## Crystals of space group Cmmm: density of states near the Fermi level and net spin moment per atom

The table below lists the density of states near the Fermi level and net spin moment per atom of 6 crystals of space group Cmmm, all calculated with revTPSS in VASP. Before these calculations, the structures were relaxed with a different method, PBEsol.

```
crystal  DOS within 0.2 eV of the Fermi level (states/eV per atom)  net moment per atom (μB)
Ni3Pt                                                        1.348                      0.57
Co2NiPt                                                      0.924                      1.15
Co2NiPd                                                      0.910                      1.16
FeNi3                                                        0.951                      1.18
FeCo3                                                        0.879                      1.87
InCo2Ni                                                      1.308                      0.75
```

- The density of states near the Fermi level and the net spin moment per atom mostly move in opposite directions here.
- Not every pair fits. FeNi3 has a density of states near the Fermi level of 0.951 states/eV per atom and Co2NiPt one of 0.924 states/eV per atom, so the density of states near the Fermi level of FeNi3 is higher, but the net spin moment per atom of FeNi3 is larger: 1.18 μB, compared with 1.15 μB for Co2NiPt.
- The net spin moment per atom spans from 0.57 μB for Ni3Pt to 1.87 μB for FeCo3.